**Calculated Fermi velocity, mean nearest-neighbour distance and density of states near the Fermi level of crystals that contain rhenium**

The table below collects the Fermi velocity, mean nearest-neighbour distance and density of states near the Fermi level for 17 crystals that contain rhenium. Every value comes from an r2SCAN calculation carried out in VASP.

```
crystal           mean Fermi velocity (×10⁵ m/s)  mean nearest-neighbour distance (Å)  DOS within 0.2 eV of the Fermi level (states/eV per atom)
InAgRe2 (P4/mmm)                             4.2                                2.736                                                       1.01
GaHgRe2 (P4/mmm)                             4.7                                2.664                                                       0.90
GaAuRe2 (P4/mmm)                             4.8                                2.643                                                       0.74
RuRe3 (Imm2)                                 5.2                                2.689                                                       0.67
VRe (CsCl type)                              5.2                                2.618                                                       0.44
NbRe3 (Cmmm)                                 5.5                                2.689                                                       0.91
ZnAgRe2 (P4/mmm)                             5.5                                2.611                                                       0.72
ReW3 (P4/mmm)                                5.7                                2.730                                                       0.60
ZnRe (CsCl type)                             5.8                                2.614                                                       0.83
ReB (Cmcm)                                   6.1                                2.031                                                       0.45
ReW3 (Immm)                                  6.5                                2.718                                                       0.58
NbRe2Mo (C2/m)                               6.5                                2.725                                                       0.69
TaNbRe2 (C2/m)                               6.6                                2.742                                                       0.51
AgRe2 (Fmmm)                                 6.9                                2.619                                                       0.59
ReW2 (Fmmm)                                  6.9                                2.712                                                       0.69
ReW3 (R-3m)                                  6.9                                2.717                                                       0.64
ReW (Cmmm)                                   7.4                                2.698                                                       0.75
```

No clear trend connects the Fermi velocity with the mean nearest-neighbour distance here. The mean nearest-neighbour distance ranges from 2.031 Å for ReB up to 2.742 Å for TaNbRe2.